Band gaps of 13 crystals of space group Cm, from PBE calculations in CP2K 2026.2. Before these calculations, all structures were relaxed with PBEsol. Mean atomic mass comes from the formula alone.

| crystal | mean atomic mass (u) | band gap (eV) |
|---|---|---|
| Si6GeC5 | 25 | 0.23 |
| Sc2TiSiO7 | 25 | 4.10 |
| ScAl2GaO6 | 26 | 3.76 |
| YAl3N4 | 28 | 2.51 |
| Ga2SiGeO7 | 32 | 2.82 |
| MnCoNi2B2 | 42 | 0.00 |
| CaMnSeS | 52 | 0.80 |
| AlGa3As2P2 | 56 | 1.11 |
| Hf2Ti3C2N3 | 57 | 0.00 |
| NbSn3Se2S6 | 67 | 0.00 |
| TiW2Si3Ge3 | 80 | 0.00 |
| NbW2SiGe5 | 95 | 0.00 |
| GaIn7Sb7N | 109 | 0.00 |

For the 3 crystals that contain oxygen, the mean band gap is 3.56 eV, compared with 0.46 eV for the rest. Crystals with a larger band gap mostly have a lower mean atomic mass. For Ga2SiGeO7 the band gap is larger than for Si6GeC5 (2.82 eV, 0.23 eV), but the mean atomic mass is higher (32 u, 25 u). As is usual for PBE, the band gaps here are likely smaller than measured.